## Films that contain silicon: band gap and ionisation energy

The table lists band gap and ionisation energy for 8 films that contain silicon. All values were calculated with WC in SIESTA. Relaxation of the structures was done earlier with PBEsol, not with the method used here.

| crystal | crystal structure | film | band gap (eV) | ionisation energy (eV) |
|---|---|---|---|---|
| LiSiNO(100) | Pca2_1 | 5.2 Å | 3.55 | 5.9 |
| SiGeN2O(001) | P2_1 | 4.8 Å | 2.57 | 6.5 |
| Si2Ge3Sn(11-20) | P3m1 | 4.1 Å, H-capped | 2.08 | 4.9 |
| ZnSiO3(001) | C2/m | 5.5 Å | 2.69 | 7.1 |
| SiC(110) | zinc blende | 9.2 Å, H-capped | 1.95 | 5.1 |
| Si4GeSn(010) | Cm | 4.0 Å, H-capped | 2.01 | 5.0 |
| Si5C(100) | Imm2 | 3.5 Å | 0.84 | 5.1 |
| CdSiN2(11-20) | R3m | 9.4 Å | 0.38 | 4.9 |

- The band gap and the ionisation energy tend to increase together in this table.
- Si2Ge3Sn(11-20) and Si5C(100) go against this tendency. Si2Ge3Sn(11-20) has the larger band gap of the two (2.08 eV against 0.84 eV). Yet its ionisation energy is lower: 4.9 eV against 5.1 eV.
- Of all crystals listed, LiSiNO(100) has the largest band gap (3.55 eV) and CdSiN2(11-20) the smallest (0.38 eV).
- Mean band gap: 2.94 eV for the 3 crystals that contain oxygen, 1.45 eV for the rest.